### The band gap, electron affinity and ionisation energy of films that contain silicon

In the following table you will find 9 films that contain silicon together with their band gap, electron affinity and ionisation energy. All of these numbers were calculated with PBEsol+D3(BJ) in GPAW. The crystal structures used here had already been relaxed with PBE.

| crystal | crystal structure | film | band gap (eV) | electron affinity (eV) | ionisation energy (eV) |
|---|---|---|---|---|---|
| Si2SO3(100) | – | 8 Å, S at the surface | 0.6 | 3.77 | 4.4 |
| SiC(10-10) | P6_3mc | 8.0 Å, H-capped | 2.7 | 2.18 | 4.9 |
| SiPbC2(11-20) | R3m | 3.4 Å | 0.6 | 4.31 | 4.9 |
| ZnSiN2(11-20) | R3m | 4.6 Å | 1.0 | 4.61 | 5.6 |
| MgSiO3(001) | C2/c | 7.4 Å | 2.5 | 3.36 | 5.9 |
| SiS2(110) | I-42d | 14.0 Å | 2.4 | 4.33 | 6.8 |
| SnSiO4(010) | Cmmm | 13.0 Å | 1.4 | 5.98 | 7.3 |
| SiGeO4(100) | Cmmm | 12.3 Å | 2.4 | 5.64 | 8.0 |
| SiO2(0001) | P3_221 | 5.5 Å | 3.4 | 4.86 | 8.3 |

The ionisation energy ranges from 4.4 eV for Si2SO3(100) to 8.3 eV for SiO2(0001). A higher ionisation energy usually goes with a larger electron affinity here.

The tendency does not hold for MgSiO3(001) and SiPbC2(11-20). The ionisation energy of MgSiO3(001) is 5.9 eV and that of SiPbC2(11-20) is 4.9 eV, but the electron affinity of MgSiO3(001), 3.36 eV, is smaller than the 4.31 eV of SiPbC2(11-20). Of the crystals in the table, 5 contain oxygen. Their mean ionisation energy is 6.8 eV, while the others average 5.5 eV.